# Results for crystals of four elements: formation energy and effective hole mass

This table collects the formation energy and effective hole mass of 10 crystals of four elements. Each value was calculated in Quantum ESPRESSO with PBE.

| crystal | formation energy (eV/atom) | hole mass (mₑ) |
|---|---|---|
| AlB2SbP2 (P3m1) | −0.04 | 0.280 |
| Ge4Bi3SbTe10 (Pm) | −0.11 | 0.376 |
| Mg6AsP2Br3 (R32) | −0.77 | 0.551 |
| In2Ag3BiO6 (C2/m) | −0.95 | 1.571 |
| Sc3Al3In2N8 (Cm) | −1.05 | 0.928 |
| LaSc2AlN4 (P2/m) | −1.24 | 0.405 |
| Sc10GaInN12 (C2/m) | −1.55 | 0.413 |
| NaLiSO4 (P6_3) | −1.82 | 3.215 |
| Sr2TiPbO6 (P4mm) | −2.34 | 1.550 |
| LuYV2O8 (I-4m2) | −3.05 | 4.246 |

- For most pairs of crystals, the one with the higher formation energy has the smaller effective hole mass.
- One counterexample is In2Ag3BiO6, whose formation energy of −0.95 eV/atom is higher than that of Sc10GaInN12 (−1.55 eV/atom). Its effective hole mass of 1.571 mₑ is nevertheless larger than the 0.413 mₑ found for Sc10GaInN12.
- Averaged over the 4 crystals that contain oxygen, the formation energy is −2.04 eV/atom. For the remaining crystals the mean is −0.79 eV/atom.

Calculations of this kind do not show whether all of these crystals can be made, and some of them exist only on paper.